Crystals that contain oxygen and their calculated density and volume per atom

The following table gives density and volume per atom for 11 crystals that contain oxygen. The values were obtained from revPBE calculations performed with SIESTA. The mean atomic mass is not a calculated result but follows directly from the chemical formula.

```
crystal            density (g/cm³)  volume per atom (Å³)  mean atomic mass (u)
SiO2 (I4_1/amd)              3.704                  8.98                  20.0
Ca4ZnO5 (I4/m)               3.703                 13.71                  30.6
CuScO2 (P6_3/mmc)            4.373                 13.34                  35.1
Li2TaNbO6 (R3)               5.700                 11.18                  38.4
ZnWO4 (P2/c)                 7.395                 11.72                  52.2
InCuO2 (R-3m)                5.904                 14.79                  52.6
CdRh2O4 (spinel)             7.060                 12.84                  54.6
WO3 (P4/ncc)                 6.593                 14.60                  58.0
InAg3O2 (Pmma)               6.331                 20.56                  78.4
Ag2PbO2 (C2/c)               7.631                 19.80                  91.0
HgO (wurtzite)               9.592                 18.75                 108.3
```

In terms of volume per atom, InAg3O2 (20.56 Å³) and SiO2 (8.98 Å³) mark the two ends of the range. As a rule, though not without exception, the crystals with a larger volume per atom also show a higher mean atomic mass. The tendency does not hold for Ca4ZnO5 and ZnWO4. Although Ca4ZnO5 has a larger volume per atom (13.71 Å³, against 11.72 Å³ for ZnWO4), its mean atomic mass of 30.6 u is lower than the 52.2 u of ZnWO4. The comparison of InAg3O2 with HgO yields a further exception. Of the two, InAg3O2 has the larger volume per atom, 20.56 Å³ as opposed to 18.75 Å³. Its mean atomic mass, however, is lower: 78.4 u for InAg3O2 against 108.3 u for HgO.